Calculations with MACE-MPA-0 in MACE give the defect formation energy, outward shift of the neighbours and maximum shift of a host atom for each of the 9 point defects in crystals that contain silicon in the table.

| crystal | crystal structure | defect | defect formation energy (eV) | mean outward shift of neighbours (Å) | max. shift of a host atom (Å) |
|---|---|---|---|---|---|
| TiSi2O6 | C222 | O vacancy (next to 2 Si), cell of 35 atoms | 6.1 | -0.3 | 0.43 |
| SiGe3 | C2/m | Ge vacancy (site 2 of 6), cell of 31 atoms | 1.8 | -0.3 | 0.34 |
| SiO2 | C222_1 | O vacancy (site 3 of 3), cell of 35 atoms | 5.7 | -0.3 | 0.70 |
| NiPdSi2 | Pmn2_1 | Si vacancy (site 2 of 2), cell of 31 atoms | 1.4 | 0.0 | 0.16 |
| NbSi2 | P6_222 | Si-on-Nb antisite, cell of 27 atoms | 4.8 | 0.0 | 0.24 |
| WSiGe | I4mm | Ge-on-Si antisite, cell of 27 atoms | 0.6 | 0.0 | 0.02 |
| Si13Ge3 | Pm | Ge-on-Si antisite (site 12 of 13), cell of 32 atoms | 0.0 | 0.0 | 0.03 |
| Ti4ZnSiC2 | P-6m2 | Ti vacancy (site 2 of 2), cell of 31 atoms | 4.2 | 0.1 | 0.19 |
| HfSi2SnO8 | Cmm2 | O vacancy (site 4 of 4), cell of 23 atoms | 5.7 | 0.1 | 0.25 |

The largest maximum shift of a host atom belongs to the O vacancy in SiO2, at 0.70 Å. The smallest maximum shift of a host atom belongs to the Ge-on-Si antisite in WSiGe, at 0.02 Å. Crystals with a higher defect formation energy tend to have a larger maximum shift of a host atom as well, though not without exception. An exception can be seen in the Si-on-Nb antisite in NbSi2 and the Ge vacancy in SiGe3. With a defect formation energy of 4.8 eV against 1.8 eV, the Si-on-Nb antisite in NbSi2 has the higher defect formation energy, and still its maximum shift of a host atom is smaller: 0.24 Å against 0.34 Å for the Ge vacancy in SiGe3. If we take only the 3 crystals that contain oxygen, the mean maximum shift of a host atom is 0.46 Å. The crystals outside this group give a mean of 0.16 Å. The defects are neutral, and their energies are for atoms exchanged with the pure elements.